Bulk modulus, shear modulus and density of states near the Fermi level of crystals of the NiAs type

Below are calculated values of the bulk modulus, shear modulus and density of states near the Fermi level for 10 crystals of the NiAs type, obtained with PBEsol in VASP 6.6.1.

| crystal | bulk modulus (GPa) | shear modulus (GPa) | DOS within 0.2 eV of the Fermi level (states/eV per atom) |
|---|---|---|---|
| TiO | 250 | 177.4 | 0.400 |
| NiSi | 181 | 48.3 | 0.422 |
| NbSe | 165 | 84.1 | 0.732 |
| CoSb | 153 | 76.2 | 0.632 |
| PtSb | 142 | 35.5 | 0.449 |
| RhBi | 132 | 48.0 | 0.612 |
| BeTe | 73 | 22.4 | 0.158 |
| SiPb | 57 | 18.6 | 0.558 |
| GeTe | 55 | 30.4 | 0.160 |
| MnTe | 41 | 27.3 | 0.984 |

The shear modulus does not follow the density of states near the Fermi level in any evident way here. The highest density of states near the Fermi level in the table belongs to MnTe, at 0.984 states/eV per atom, while BeTe has the lowest, at 0.158 states/eV per atom.